**Young's modulus and lattice parameter c for crystals of the NiAs type**

VASP 6.6.1 calculations with PBEsol gave the Young's modulus and lattice parameter c of the 9 crystals of the NiAs type tabulated below.

```
crystal  Young's modulus (GPa)  c (Å)
TaC                      462.2  5.526
TiN                      397.8  5.151
CrP                      359.3  5.949
TaAs                     278.5  7.030
CoAg                     151.3  8.918
YSb                       92.4  7.414
HgTe                      36.2  7.317
ZnTe                      35.4  6.606
AlI                       19.3  8.583
```

TaC has the highest Young's modulus in the table (462.2 GPa), AlI the lowest Young's modulus (19.3 GPa). Where the Young's modulus is higher, the lattice parameter c is mostly smaller. The tendency fails for CoAg compared with ZnTe: Young's modulus 151.3 GPa against 35.4 GPa, yet lattice parameter c 8.918 Å against 6.606 Å, so its lattice parameter c is larger despite its higher Young's modulus.